The workflow computed maximum atomic spin moment and band gap on the k-point mesh for 15 crystals of space group C2/c that contain oxygen. It used PBE+U as the method and VASP 6.6.1 as the program. The results are collected in the following table. Gaps under 0.1 eV are given as zero.

| crystal | max. spin moment of an atom (μB) | gap on the k-point mesh (eV) |
|---|---|---|
| VAu2O3 | 0.53 | 0.0 |
| Li4NiBiO6 | 1.20 | 0.8 |
| NiAg4O3 | 1.75 | 0.0 |
| SrNi4O7 | 2.02 | 1.4 |
| CrNiBi2O6 | 2.28 | 0.3 |
| SrCrGeO5 | 2.40 | 0.2 |
| ZnFeSi2O6 | 3.76 | 2.8 |
| Mn2InAgO6 | 3.81 | 0.7 |
| Rb3MnGe2O7 | 3.81 | 1.3 |
| Ba3MnNiO6 | 3.86 | 0.5 |
| NaMnMo2O8 | 3.88 | 0.7 |
| Fe2AsO5 | 4.28 | 1.7 |
| Cs2Mn3O4 | 4.52 | 1.6 |
| Ta2Mn2FeO8 | 4.58 | 3.0 |
| MnFe4O7 | 4.60 | 2.0 |

The maximum atomic spin moment ranges from 0.53 μB for VAu2O3 to 4.60 μB for MnFe4O7. As a rule, the maximum atomic spin moment is larger in crystals whose band gap on the k-point mesh is larger.

The tendency does not hold for every pair. For SrNi4O7, the band gap on the k-point mesh is larger than for Ba3MnNiO6 (1.4 eV and 0.5 eV), but the maximum atomic spin moment is smaller (2.02 μB and 3.86 μB). The comparison of Li4NiBiO6 with SrCrGeO5 gives another exception. Li4NiBiO6 reaches the larger band gap on the k-point mesh of the two, with 0.8 eV for Li4NiBiO6 and 0.2 eV for SrCrGeO5. For maximum atomic spin moment, the value of Li4NiBiO6 is smaller, with 1.20 μB for Li4NiBiO6 and 2.40 μB for SrCrGeO5.